# Films with (11-20) faces: surface energy and band gap

Listed below are 13 films with (11-20) faces, each with its surface energy and band gap, all calculated with r2SCAN as implemented in VASP 6.6.1.

```
crystal            crystal structure    film  surface energy (J/m²)  band gap (eV)
Cd5SeS4(11-20)                   R3m   4.2 Å                    0.4            2.5
ZnHgSe2(11-20)                  P3m1   4.1 Å                    0.2            2.3
InP(11-20)                  wurtzite   4.2 Å                    0.6            2.3
AlGa2SbAs2(11-20)               P3m1  10.3 Å                    0.6            0.9
AlTlAsP(11-20)                  P3m1  10.3 Å                    0.4            0.8
V3Al2WC2(11-20)                 P3m1   5.8 Å                    2.9            0.0
Si6GeC(11-20)                    R3m   9.2 Å                    1.4            0.0
NbSi2(11-20)                  P6_422   4.0 Å                    2.1            0.0
AgRu(11-20)                     R-3m   6.8 Å                    1.6            0.0
AlCu(11-20)                     R-3m   6.9 Å                    1.2            0.0
HfP(11-20)                  P6_3/mmc   5.4 Å                    1.8            0.0
NiS(11-20)                 NiAs type   8.5 Å                    0.6            0.0
CuAuSn2(11-20)                  P312  11.0 Å                    0.7            0.0
```

V3Al2WC2(11-20) stands at the upper end of the range, with a surface energy of 2.9 J/m², and ZnHgSe2(11-20) at the lower end, with 0.2 J/m². In general, the surface energy decreases as the band gap increases, although the correspondence is not strict. One departure concerns InP(11-20) and AlTlAsP(11-20). With a band gap of 2.3 eV, InP(11-20) exceeds AlTlAsP(11-20) (0.8 eV), while its surface energy, at 0.6 J/m², is higher than that of AlTlAsP(11-20), at 0.4 J/m².